We calculated the band gaps of 8 crystals that contain chlorine with PBE. The runs were done in VASP. The table shows the results. Note on the mean atomic mass: it is taken from the formula. It was not calculated.

| crystal | structure | band gap (eV) | mean atomic mass (u) |
|---|---|---|---|
| KCl | P4mm | 4.80 | 37.3 |
| SnTeCl2 | P4/mmm | 0.00 | 79.3 |
| CaAlBrCl3 | P4/mmm | 0.00 | 42.2 |
| GeCl5 | P-6m2 | 0.00 | 41.6 |
| KCl | P6_3/mmc | 4.71 | 37.3 |
| K2NaBCl6 | P4/mmm | 2.62 | 32.5 |
| TiH2Cl | P4/mmm | 0.00 | 21.3 |
| KBaCl3 | P6_3/mmc | 3.80 | 56.6 |

Among the crystals, 4 contain potassium. On average, their band gap is 3.98 eV. The remaining crystals average 0.00 eV. In this table, the band gap does not follow the mean atomic mass in any clear way.

Measured band gaps are usually larger than those from PBE.